The band gaps given below for 9 crystals of space group R32 come from calculations with PBEsol in GPAW. Each structure was first relaxed with PBE, and these calculations started from the result. Unlike the other columns, the mean atomic mass comes straight from the chemical formula and was not calculated.

| crystal | band gap (eV) | mean atomic mass (u) |
|---|---|---|
| Ag3Au2Bi | 0.000 | 154.42 |
| VW2N3 | 0.000 | 76.77 |
| HfCdO3 | 2.164 | 67.78 |
| SrLu2SnO6 | 0.869 | 65.23 |
| CdSnO3 | 0.285 | 55.82 |
| BaZrAl2O6 | 2.999 | 37.85 |
| LaSc2BO6 | 3.343 | 33.56 |
| SrZrAl2O6 | 3.386 | 32.88 |
| CaZrAl2O6 | 3.626 | 28.13 |

The mean atomic mass tends to run against the band gap, being lower for most crystals whose band gap is larger. A counterexample is HfCdO3, whose band gap (2.164 eV) is larger than that of CdSnO3 (0.285 eV) but whose mean atomic mass (67.78 u) is higher than the value for CdSnO3 (55.82 u). The mean band gap is 3.337 eV among the 3 crystals that contain zirconium and 1.110 eV among those that do not.

As is usual for PBEsol, the calculated band gaps are likely smaller than measured ones. Calculations of this kind leave open whether every crystal here can be made, and some of them exist only on paper.